Single layers that contain sulfur: energy above the bulk, effective hole mass and minimum direct gap

We calculated the energy above the bulk, effective hole mass and minimum direct gap of 9 single layers that contain sulfur. The method was PBE+D3(BJ). The program was Quantum ESPRESSO. The results are collected in the table below.

\begin{tabular}{lrrr}
\hline
crystal & energy above the bulk (J/m²) & hole mass (mₑ) & minimum direct gap (eV) \\
\hline
Al2Cu2Bi2S3Cl8 & 0.24 & 0.3 & 1.35 \\
In8Se5S3 & 0.31 & 5.1 & 1.80 \\
Cd2SbPS6 & 0.32 & 0.6 & 1.58 \\
GeSn3S8 & 0.33 & 0.4 & 1.23 \\
GeSnS4 & 0.33 & 0.5 & 1.15 \\
Sn2Se3S & 0.36 & 0.4 & 0.89 \\
Sn5Se7S3 & 0.36 & 0.3 & 0.80 \\
CaBiS2F & 0.67 & 0.1 & 0.79 \\
Bi2S2O & 0.71 & 0.1 & 0.96 \\
\hline
\end{tabular}

There is a tendency in the table. Crystals with a larger minimum direct gap generally show a larger effective hole mass. It holds for most crystals, but not necessarily for all. Take Al2Cu2Bi2S3Cl8 and GeSnS4 as a counterexample. Their minimum direct gap values are 1.35 eV and 1.15 eV. Their effective hole mass values are 0.3 mₑ and 0.5 mₑ. So Al2Cu2Bi2S3Cl8 has the larger minimum direct gap, but its effective hole mass is smaller. The same kind of exception appears with Bi2S2O and Sn5Se7S3. With 0.96 eV, Bi2S2O has the larger minimum direct gap of the two, since Sn5Se7S3 has 0.80 eV. Its effective hole mass, however, is smaller. It is 0.1 mₑ for Bi2S2O and 0.3 mₑ for Sn5Se7S3.